# Memo on distance to the site's neighbours and substitution energy of silicon-doped crystals

Below are the distance to the site's neighbours and substitution energy for 18 silicon-doped crystals. All values come from PBEsol calculations that I ran in the unnamed code.

```
crystal      crystal structure                                                             defect  mean distance to neighbours (Å)  substitution energy (eV)
Th2Ga                   I4/mcm                                         Si-doped, cell of 24 atoms                            3.069                    -0.485
Th4AsP3                  Im-3m                                         Si-doped, cell of 32 atoms                            3.036                     1.571
HfTiGa4                  I-4m2                                         Si-doped, cell of 24 atoms                            2.830                     0.164
RbCd4As3                  R-3m                                         Si-doped, cell of 32 atoms                            2.788                     0.944
AlCu                      C2/m                                         Si-doped, cell of 30 atoms                            2.656                     0.508
ZnSe                  wurtzite                                         Si-doped, cell of 36 atoms                            2.609                     2.612
AlNi                 CsCl type                                         Si-doped, cell of 32 atoms                            2.575                     2.031
In2SbAs                    R3m                                         Si-doped, cell of 28 atoms                            2.566                     0.889
AlP                  NiAs type                                         Si-doped, cell of 48 atoms                            2.563                     1.813
NiPdGe                  P4/nmm                                         Si-doped, cell of 24 atoms                            2.434                    -0.653
Na4HgP2                   R-3m                                         Si-doped, cell of 28 atoms                            2.411                     1.936
Ga3AlAs4                 P-4m2  Si-doped, +1% biaxial strain in the (001) plane, cell of 32 atoms                            2.404                     1.241
Ga3InAs4                   R3m                                         Si-doped, cell of 48 atoms                            2.402                     1.248
Al2In5P7                   R3m                                         Si-doped, cell of 42 atoms                            2.362                     1.722
Ca3Zn2Cu2P4              P-3m1                                         Si-doped, cell of 33 atoms                            2.319                     1.447
Cu3PSe4                  I-42m                                         Si-doped, cell of 32 atoms                            2.308                    -1.218
Cu2HgGeS4               Pmn2_1                                         Si-doped, cell of 32 atoms                            2.162                    -0.844
GeS2                     I-42d                                         Si-doped, cell of 48 atoms                            2.139                    -0.996
```

There is no consistent pattern linking substitution energy to distance to the site's neighbours among these entries. Of all entries, Si-doped ZnSe shows the highest substitution energy (2.612 eV), while Si-doped Cu3PSe4 shows the lowest substitution energy (-1.218 eV). I treat the defects as neutral, with energies for exchanging atoms with the pure elements.